I computed the maximum gap near the Fermi level and defect formation energy of 11 point defects in crystals that contain tin at the LDA level with CP2K 2026.2, and the table below summarizes the values.

| crystal | crystal structure | defect | max. gap near the Fermi level (eV) | defect formation energy (eV) |
|---|---|---|---|---|
| SiGe3Sn2N8 | R3m | Sn-on-Ge antisite, cell of 28 atoms | 1.601 | 1.11 |
| SnSiO4 | I4_1/amd | Si-on-Sn antisite, cell of 36 atoms | 1.992 | −0.47 |
| GeSnO2 | P4/nmm | Sn-on-Ge antisite, cell of 32 atoms | 0.361 | −0.25 |
| ZrSn3O8 | Immm | O vacancy (site 3 of 3), cell of 23 atoms | 1.230 | 4.57 |
| Si4SnC5 | P3m1 | Sn-on-Si antisite (site 4 of 4), cell of 30 atoms | 0.789 | 2.32 |
| Sn4SeS7 | Cm | Se-on-Sn antisite (site 4 of 4), cell of 24 atoms | 0.637 | 1.72 |
| GeSnO4 | Pnc2 | O vacancy (next to 1 Ge and 2 Sn), cell of 23 atoms | 1.581 | 4.17 |
| Sn3N4 | P31c | N vacancy (site 2 of 4), cell of 27 atoms | 1.037 | 2.04 |
| SnBiSbTe4 | R3m | Bi vacancy, cell of 27 atoms | 0.355 | 1.62 |
| Al2CdSnO6 | P-3m1 | O vacancy (next to 1 Al), cell of 29 atoms | 1.470 | 1.91 |
| MgSnO2 | Pm | O vacancy (site 5 of 6), cell of 23 atoms | 1.000 | 5.18 |

The defect formation energies show no clear dependence on the maximum gaps near the Fermi level in this table. The 3 crystals that contain silicon have a mean maximum gap near the Fermi level of 1.461 eV, compared with 0.959 eV for the others. The Sn-on-Ge antisite in SiGe3Sn2N8 and the O vacancy in GeSnO4 have nearly the same maximum gap near the Fermi level (1.601 eV and 1.581 eV), but clearly different defect formation energies (1.11 eV and 4.17 eV). The Si-on-Sn antisite in SnSiO4 has the largest maximum gap near the Fermi level in the table, at 1.992 eV, while the smallest maximum gap near the Fermi level, 0.355 eV, belongs to the Bi vacancy in SnBiSbTe4. Defect energies refer to neutral defects, with atoms exchanged with the pure elements.